Listed here are formation energy and minimum direct gap for 6 crystals that contain bismuth. The values were obtained from calculations with PBE+D3(BJ) in VASP 6.6.1.

```
crystal       structure  formation energy (eV/atom)  minimum direct gap (eV)
Bi2Sb4Te7Se2         Cm                       -0.18                    0.146
BiSbTe3            P2/m                       -0.17                    0.152
Bi4TeSe4O            Cm                       -0.44                    0.323
Bi4SeS5              Pm                       -0.46                    0.473
AuBiBr4            Cmmm                       -0.59                    0.530
NbBiCl8            C2/m                       -1.15                    0.543
```

The largest minimum direct gap in the table is found for NbBiCl8 (0.543 eV), the smallest for Bi2Sb4Te7Se2 (0.146 eV). Where the formation energy is higher, the minimum direct gap is usually smaller. One exception is given by BiSbTe3 and Bi2Sb4Te7Se2, with values of formation energy of -0.17 eV/atom and -0.18 eV/atom and values of minimum direct gap of 0.152 eV and 0.146 eV. Here the crystal with the higher formation energy, BiSbTe3, has the larger minimum direct gap.